Table of mean nearest-neighbour distance, Fermi velocity and band gap for crystals that contain indium

This report covers 9 crystals that contain indium. Their mean nearest-neighbour distance, Fermi velocity and band gap were obtained from LDA calculations carried out with CP2K.

| crystal | structure | mean nearest-neighbour distance (Å) | mean Fermi velocity (×10⁵ m/s) | band gap (eV) |
|---|---|---|---|---|
| AlIn | Cmmm | 2.996 | 14.80 | 0.000 |
| InAg | WC type | 2.886 | 11.41 | 0.000 |
| InCuAgSn | P3m1 | 2.590 | 9.90 | 0.000 |
| InAgSe2 | P3m1 | 2.558 | 2.86 | 0.000 |
| GaInSbN | P4/mmm | 2.571 | 6.87 | 0.000 |
| InNi | CsCl type | 2.662 | 7.43 | 0.000 |
| InSb | I-4m2 | 2.990 | 12.26 | 0.000 |
| InC | rock salt | 2.368 | 8.18 | 0.000 |
| GaInSe2 | P4/mmm | 2.797 | 8.24 | 0.000 |

The Fermi velocity and the mean nearest-neighbour distance broadly move together here. Where the Fermi velocity is higher, the mean nearest-neighbour distance is mostly larger too. Compare InC with GaInSbN. Although InC has a higher Fermi velocity (8.18 ×10⁵ m/s versus 6.87 ×10⁵ m/s), its mean nearest-neighbour distance is smaller (2.368 Å versus 2.571 Å). The mean nearest-neighbour distance spans the range from 2.368 Å for InC to 2.996 Å for AlIn.